Values for longitudinal speed of sound, transverse speed of sound and mean nearest-neighbour distance of 10 crystals of space group Cm come from EAM calculations run in LAMMPS.

```
crystal	longitudinal speed of sound (km/s)	transverse speed of sound (km/s)	mean nearest-neighbour distance (Å)
Cu3AgPt	3.602	1.69	2.5794
FeCoNi4Pt3	4.343	1.96	2.5239
CoCu5Pt	4.354	2.18	2.5090
Fe6CoNi2Pd2Pt	4.513	2.12	2.5389
Co2CuAg	4.582	2.08	2.5629
TaAgW3	4.634	2.42	2.7422
Al2CoPd6	4.812	2.24	2.7060
CoCu	4.931	2.60	2.5013
Al5CoPt	5.212	2.69	2.7030
Co2Ni3Cu	5.377	2.81	2.4903
```

Co2Ni3Cu tops the table in transverse speed of sound with 2.81 km/s, while Cu3AgPt sits at the bottom with 1.69 km/s. A higher longitudinal speed of sound usually goes with a higher transverse speed of sound. Compare Co2CuAg and CoCu5Pt: the longitudinal speed of sound of Co2CuAg is higher (4.582 km/s against 4.354 km/s), while its transverse speed of sound is lower (2.08 km/s against 2.18 km/s).